**Computed defect formation energy, maximum shift of a host atom and outward shift of the neighbours for oxygen vacancies**

Listed below are 8 oxygen vacancies together with their defect formation energy, maximum shift of a host atom and outward shift of the neighbours. These values were obtained from SevenNet-l3i5 calculations in SevenNet.

| crystal | crystal structure | defect | defect formation energy (eV) | max. shift of a host atom (Å) | mean outward shift of neighbours (Å) |
|---|---|---|---|---|---|
| Al2Ga2GeO8 | C2/m | O vacancy (next to 2 Al and 1 Ge), cell of 38 atoms | 5.1 | 0.22 | 0.060 |
| Zr2HfTiO8 | C222 | O vacancy (next to 1 Ti and 2 Zr), cell of 35 atoms | 5.6 | 0.16 | 0.027 |
| ZrHf2TiO8 | Cmmm | O vacancy (next to 2 Hf and 1 Ti), cell of 23 atoms | 6.3 | 0.18 | 0.135 |
| Ba2TiRuO6 | P4/mmm | O vacancy (next to 2 Ru), cell of 39 atoms | 3.4 | 0.10 | -0.050 |
| Ca2PtO4 | Pbam | O vacancy (next to 4 Ca and 1 Pt), cell of 27 atoms | 3.3 | 0.22 | 0.027 |
| ZrHf3O8 | P1 | O vacancy (site 1 of 8), cell of 23 atoms | 6.6 | 0.11 | -0.004 |
| MgAlGaO4 | Imma | O vacancy (next to 1 Al, 2 Ga and 1 Mg), cell of 27 atoms | 6.1 | 0.30 | -0.131 |
| SiGe3O8 | P2/m | O vacancy (site 4 of 4), cell of 47 atoms | 4.1 | 0.22 | 0.042 |

The highest defect formation energy in the table belongs to the O vacancy in ZrHf3O8 (6.6 eV). The lowest belongs to the O vacancy in Ca2PtO4 (3.3 eV). The defect formation energy and the maximum shift of a host atom of these crystals do not appear to be related in any clear way. The 3 crystals that contain zirconium have a mean defect formation energy of 6.2 eV, compared with 4.4 eV for the remaining crystals. All defects considered are neutral. Their energies are given for atoms exchanged with the pure elements.